## On the minimum direct gaps of crystals of two elements

Calculations with r2SCAN0 in VASP gave the minimum direct gaps listed here for 9 crystals of two elements. The geometries used here came from an earlier relaxation with r2SCAN+D3(BJ). The mean atomic mass needed no calculation beyond the formula.

| crystal | minimum direct gap (eV) | mean atomic mass (u) |
|---|---|---|
| SiS2 (Ibam) | 5.22 | 30.7 |
| AsP5 (Cm) | 1.50 | 38.3 |
| GeS2 (Ibam) | 4.11 | 45.6 |
| SbP5 (Cm) | 1.56 | 46.1 |
| SnS2 (Ibam) | 4.01 | 60.9 |
| MoSe2 (P6_3/mmc) | 2.66 | 84.6 |
| BiCl (C2/m) | 1.88 | 122.2 |
| BiBr (C2/m) | 2.02 | 144.4 |
| BiI (C2/m) | 1.97 | 167.9 |

The minimum direct gap ranged from 1.50 eV for AsP5 to 5.22 eV for SiS2. We saw no clear link between the minimum direct gap and the mean atomic mass of these crystals. Averaged over the 3 crystals that contain sulfur, the minimum direct gap was 4.45 eV, compared with 1.93 eV for the others. The minimum direct gap varied without a steady direction along BiCl 1.88 eV, BiBr 2.02 eV, BiI 1.97 eV, where only one element changed down its group.